### Screening of films that contain indium by work function, surface energy and band gap

We ran PBEsol calculations in VASP for 13 films that contain indium. The table gives the resulting work function, surface energy and band gap for each of them.

| crystal | crystal structure | film | work function (eV) | surface energy (J/m²) | band gap (eV) |
|---|---|---|---|---|---|
| Ga3InC3(11-20) | P-6m2 | 8.6 Å | 4.41 | 1.458 | 0.00 |
| InAgAu(110) | half-Heusler | 4.5 Å | 4.52 | 0.782 | 0.00 |
| InCuF4(100) | C2/m | 6.9 Å | 5.27 | 0.665 | 0.00 |
| Na2Li4InSb(10-10) | R-3m | 5.6 Å | 2.94 | 0.523 | 0.00 |
| Sc2AlIn2N5(100) | C2/m | 4.6 Å | 4.97 | 2.459 | 0.00 |
| InAg2Au(11-20) | P3m1 | 9.0 Å | 4.33 | 0.731 | 0.00 |
| In4Te3(10-11) | R-3m | 3.7 Å | 4.42 | 0.442 | 0.00 |
| AlInSbAs(11-20) | R3m | 7.8 Å | 4.00 | 0.438 | 0.00 |
| MnInNi2(110) | Heusler | 4.2 Å | 4.47 | 1.529 | 0.00 |
| InAg(11-20) | WC type | 4.8 Å | 4.38 | 0.729 | 0.00 |
| InCu3O2(0001) | R-3m | 9.8 Å | 4.64 | 0.168 | 0.00 |
| LuZnInNi(110) | F-43m | 4.6 Å | 3.83 | 1.205 | 0.00 |
| BaIn2SiGe(100) | I4mm | 4.6 Å | 3.64 | 0.572 | 0.00 |

The highest surface energy belongs to Sc2AlIn2N5(100) and the lowest surface energy to InCu3O2(0001), with 2.459 J/m² and 0.168 J/m² respectively. In this table, the surface energy and the work function show no clear relation to each other.